How crystals of space group Amm2 compare in minimum direct gaps

For 9 crystals of space group Amm2, we calculate the minimum direct gaps with PBE0, running the calculations in the unnamed code, and collect the results in the table below. The atomic positions and cell shapes are relaxed beforehand with PBE. The mean atomic mass is simple arithmetic on the formula, not an output of the calculations.

```
crystal	mean atomic mass (u)	minimum direct gap (eV)
Ta2NbBiO10	58.8	3.4
Ta2NbVO10	47.6	4.1
Zr2TiPb3O9	66.4	4.8
Ta2NbSbO10	52.6	5.3
Ta2NbPO10	46.1	5.6
Ta2NbAsO10	49.3	5.6
NaZr2BiO6	51.0	5.8
NaScZr2O6	34.6	5.9
NaYZr2O6	39.0	6.1
```

Where the minimum direct gap is larger, the mean atomic mass tends to be lower. The trend does not hold for Ta2NbSbO10 and Ta2NbVO10. The minimum direct gap of Ta2NbSbO10 (5.3 eV) exceeds that of Ta2NbVO10 (4.1 eV), while the mean atomic mass of Ta2NbSbO10 (52.6 u) is higher than the 47.6 u of Ta2NbVO10. Similar minimum direct gaps do not guarantee similar mean atomic masses. NaZr2BiO6 has 5.8 eV and 51.0 u, while NaScZr2O6 has 5.9 eV and 34.6 u.